## Calculated density, volume per atom and maximum zone-centre phonon frequency without LO shift of crystals of two elements

For 9 crystals of two elements, the density, volume per atom and maximum zone-centre phonon frequency without LO shift were calculated with PBEsol using Quantum ESPRESSO, and the values are given below.

| crystal | structure | density (g/cm³) | volume per atom (Å³) | max. phonon at Γ, no LO shift (cm⁻¹) |
|---|---|---|---|---|
| K3P | P6_3/mmc | 1.83 | 33.7 | 173.92 |
| KSe | P-62m | 2.96 | 33.2 | 261.99 |
| Ti3Sb | Pm-3n | 6.44 | 17.1 | 303.93 |
| BeS2 | Cccm | 1.97 | 20.6 | 770.74 |
| Nb2W3 | I4/mmm | 15.04 | 16.3 | 257.64 |
| NbW3 | P4/mmm | 16.69 | 16.0 | 263.76 |
| NbN | rock salt | 8.46 | 10.5 | 408.75 |
| TlI | CsCl type | 7.81 | 35.2 | 35.09 |
| AgCl | zinc blende | 4.66 | 25.5 | 144.11 |

A tendency is seen for the volume per atom to fall as the maximum zone-centre phonon frequency without LO shift rises: a higher maximum zone-centre phonon frequency without LO shift mostly goes with a smaller volume per atom. One exception is given by BeS2, whose maximum zone-centre phonon frequency without LO shift (770.74 cm⁻¹) is higher than that of NbW3 (263.76 cm⁻¹) while its volume per atom (20.6 Å³) is larger than that of NbW3 (16.0 Å³). For KSe and NbW3, the maximum zone-centre phonon frequencies without LO shift of 261.99 cm⁻¹ and 263.76 cm⁻¹ are close, whereas the volumes per atom, 33.2 Å³ and 16.0 Å³, are not.